A table of formation energy, mean nearest-neighbour distance and maximum atomic spin moment for crystals that contain niobium

For this table we took 7 crystals that contain niobium and ran PBE calculations in VASP 6.6.1 to get their formation energy, mean nearest-neighbour distance and maximum atomic spin moment. The mean atomic mass in the table was not a calculated result. It followed directly from the formula.

| crystal | structure | formation energy (eV/atom) | mean nearest-neighbour distance (Å) | max. spin moment of an atom (μB) | mean atomic mass (u) |
|---|---|---|---|---|---|
| NbCo | CsCl type | −0.06 | 2.6676 | 1.46 | 75.92 |
| NbMnRu2 | Heusler | −0.17 | 2.6816 | 3.47 | 87.50 |
| ZrHfNb2VN5 | Imm2 | −1.29 | 2.1832 | 1.16 | 57.65 |
| NbCoMo2O10 | P4mm | −1.91 | 1.7641 | 2.72 | 35.98 |
| Nb2VWO8 | Pmmm | −2.33 | 2.0013 | 1.65 | 45.72 |
| Ca2NbRuO6 | P4/mmm | −2.33 | 2.1060 | 0.87 | 37.01 |
| TaNbV2O8 | Pm | −2.56 | 1.9303 | 1.77 | 41.98 |

On the whole, mean nearest-neighbour distance and formation energy moved together here. Where the mean nearest-neighbour distance was larger, the formation energy was mostly higher. An exception we marked was Nb2VWO8. Its mean nearest-neighbour distance of 2.0013 Å was larger than the 1.7641 Å of NbCoMo2O10, but its formation energy of −2.33 eV/atom came out lower than the −1.91 eV/atom of NbCoMo2O10. For formation energy, the range ran from −2.56 eV/atom for TaNbV2O8 up to −0.06 eV/atom for NbCo.